The table lists the lattice parameter c, formation energy, band gap and mean nearest-neighbour distance of 8 crystals of space group P31m that contain nitrogen, calculated with PBE in SIESTA 5.4.2.

```
crystal     c (Å)  formation energy (eV/atom)  band gap (eV)  mean nearest-neighbour distance (Å)
B6PN5        4.44                      −0.953            3.7                               1.6242
B6P5N        5.16                      −0.432            1.0                               1.8131
Mg3Si2GeN6   5.37                      −0.804            0.6                               1.8232
Mg3SiGe2N6   5.41                      −0.646            0.2                               1.8463
TaVN2        5.61                      −1.282            0.0                               2.0227
Ta3Nb2VN6    5.82                      −1.349            0.0                               2.0510
TaNbN2       5.85                      −1.374            0.0                               2.0930
Al6P5N       6.16                      −0.698            1.5                               2.1973
```

Sorting the table by mean nearest-neighbour distance gives the same order as sorting it by lattice parameter c, with no exceptions. The 3 crystals that contain tantalum have a mean lattice parameter c of 5.76 Å. For the others, the mean is 5.31 Å. Among the crystals listed, Al6P5N has the largest lattice parameter c, at 6.16 Å, and B6PN5 the smallest lattice parameter c, at 4.44 Å.